### Table of crystals that contain titanium with their maximum zone-centre phonon frequency without LO shift and basal-plane Drude plasma energy

Below you'll find maximum zone-centre phonon frequency without LO shift and basal-plane Drude plasma energy for 6 crystals that contain titanium. These are calculated values (r2SCAN, run in the unnamed code).

| crystal | max. phonon at Γ, no LO shift (cm⁻¹) | basal-plane Drude plasma energy (eV) |
|---|---|---|
| HfTiC2 (R-3m) | 716.2 | 3.697 |
| ZrTiN2 (P-6m2) | 664.9 | 3.388 |
| TiMoSi (I4_1md) | 424.5 | 2.807 |
| TiAlRu (I4mm) | 390.8 | 2.367 |
| TiAl2Ir (I-4m2) | 380.5 | 3.252 |
| TiAgIrRu (P3m1) | 219.1 | 4.754 |

The basal-plane Drude plasma energy ranges from 2.367 eV for TiAlRu up to 4.754 eV for TiAgIrRu. In this set, knowing the maximum zone-centre phonon frequency without LO shift doesn't tell you much about the basal-plane Drude plasma energy.